### On the minimum direct gap, density and mean nearest-neighbour distance of crystals that contain antimony

The table below lists the minimum direct gap, density and mean nearest-neighbour distance of 9 crystals that contain antimony, which I calculated with LAK in VASP 6.6.1.

| crystal | minimum direct gap (eV) | density (g/cm³) | mean nearest-neighbour distance (Å) |
|---|---|---|---|
| KMgSb (P4/nmm) | 1.689 | 3.2 | 3.1739 |
| Al4SbAs3 (Pmm2) | 1.522 | 3.7 | 2.5129 |
| TlSbO3 (R-3) | 3.226 | 6.7 | 2.1181 |
| SrSb2O6 (P-31m) | 4.059 | 5.4 | 2.0615 |
| NaLi2Sb (Heusler) | 2.613 | 3.3 | 2.9585 |
| Ca3SbN (Pm-3m) | 0.692 | 3.6 | 2.6441 |
| Na3Sb (P6_3/mmc) | 1.231 | 2.7 | 3.1023 |
| RbK2SbCl6 (Fm-3m) | 3.786 | 2.3 | 2.9640 |
| B2SbAs (P-4m2) | 1.344 | 5.5 | 2.1723 |

Where the mean nearest-neighbour distance is larger, the density is mostly lower. Not every pair fits. For KMgSb and RbK2SbCl6 the mean nearest-neighbour distance is 3.1739 Å and 2.9640 Å, the density 3.2 g/cm³ and 2.3 g/cm³, so KMgSb has the higher density in spite of its larger mean nearest-neighbour distance. The density ranges from 2.3 g/cm³ for RbK2SbCl6 up to 6.7 g/cm³ for TlSbO3.